We look at 13 point defects in crystals that contain sulfur. Their substitution energy and distance to the site's neighbours were calculated with rVV10. The code was the unnamed code.

```
crystal	crystal structure	defect	substitution energy (eV)	mean distance to neighbours (Å)
NbS2	CdI2 type	Ta-doped, cell of 27 atoms	-0.1	2.479
GaIn3Se3S	P3m1	Si-doped, cell of 32 atoms	1.5	2.486
Bi2Te2S	R-3m	Sb-doped, cell of 35 atoms	0.3	3.044
HfS2	CdI2 type	Zn-doped, cell of 27 atoms	5.4	2.582
MoS2	P6_3/mmc	Pt-doped, cell of 24 atoms	4.3	2.479
Hf2PtS6	P-3m1	P-doped, cell of 36 atoms	2.6	2.568
TiNb2PtS8	P3m1	Hf-doped, cell of 48 atoms	-1.4	2.550
SnS2	R-3m	Hf-doped, cell of 36 atoms	-3.0	2.598
WMo3Te4S4	P3m1	Se-doped, cell of 48 atoms	0.4	2.601
NbWS4	P-6m2	Ta-doped, cell of 24 atoms	0.0	2.478
Sb2AsS2	C2/m	Al-doped, cell of 30 atoms	0.6	2.606
TaS2	R-3m	Sc-doped, cell of 24 atoms	-1.9	2.537
GeSb2Te3S	R3m	Au-doped, cell of 28 atoms	0.7	2.698
```

Sorting by distance to the site's neighbours gives no clear order in substitution energy. The two look unrelated in this set. Compare Zn-doped HfS2 and Hf-doped SnS2. The distance to the site's neighbours is almost equal (2.582 Å, 2.598 Å). The substitution energy is not (5.4 eV, −3.0 eV). Two conventions apply. The defects are neutral, and atoms are exchanged with the pure elements.